## Overview of formation energy and lattice parameter a in crystals of space group R32 that contain nitrogen

Each of the 7 crystals of space group R32 that contain nitrogen in the table was calculated with PET-OMat-S in UPET, and the columns give the resulting formation energy and lattice parameter a.

```
crystal   formation energy (eV/atom)  a (Å)
TaNb2N3                        -1.17  5.145
TaW2N3                         -0.57  5.021
Sc5InN6                        -1.53  6.491
CrMo2N3                        -0.49  4.868
AlMo2N3                        -0.51  5.018
Hf3Ti3N4                       -1.46  5.406
Ti2TaN3                        -1.42  5.053
```

Where the lattice parameter a is larger, the formation energy is usually lower. Against this tendency, TaNb2N3 combines a larger lattice parameter a than Ti2TaN3 (5.145 Å against 5.053 Å) with a formation energy that is higher (-1.17 eV/atom against -1.42 eV/atom). The lattice parameter a ranges from 4.868 Å for CrMo2N3 to 6.491 Å for Sc5InN6. In lattice parameter a, AlMo2N3 and Ti2TaN3 are close, at 5.018 Å and 5.053 Å, yet in formation energy they are well apart, at -0.51 eV/atom and -1.42 eV/atom.